We calculated the elastic constant C11, shear modulus and transverse speed of sound of 8 crystals of space group P-3m1 with rigid-ion Morse in LAMMPS, and the table collects the results.

| crystal | C11 (GPa) | shear modulus (GPa) | transverse speed of sound (km/s) |
|---|---|---|---|
| Zr2GeO6 | 416.11 | 116.1 | 4.31 |
| BaSr2Zr3O9 | 309.44 | 101.5 | 4.27 |
| BaSr2Sn3O9 | 277.87 | 92.1 | 3.74 |
| Mn2NiO3 | 259.15 | 86.4 | 3.86 |
| Ca2MgO3 | 193.55 | 63.5 | 4.29 |
| Ca2ZnO3 | 178.74 | 54.5 | 3.50 |
| Sr2CaO3 | 146.99 | 48.0 | 3.22 |
| BaSr2O3 | 113.92 | 36.6 | 2.58 |

The order by elastic constant C11 and the order by shear modulus agree for every crystal in the table. Of all entries, Zr2GeO6 has the highest elastic constant C11 (416.11 GPa) and BaSr2O3 has the lowest (113.92 GPa). The 3 crystals that contain calcium have a mean elastic constant C11 of 173.09 GPa, the others one of 275.30 GPa.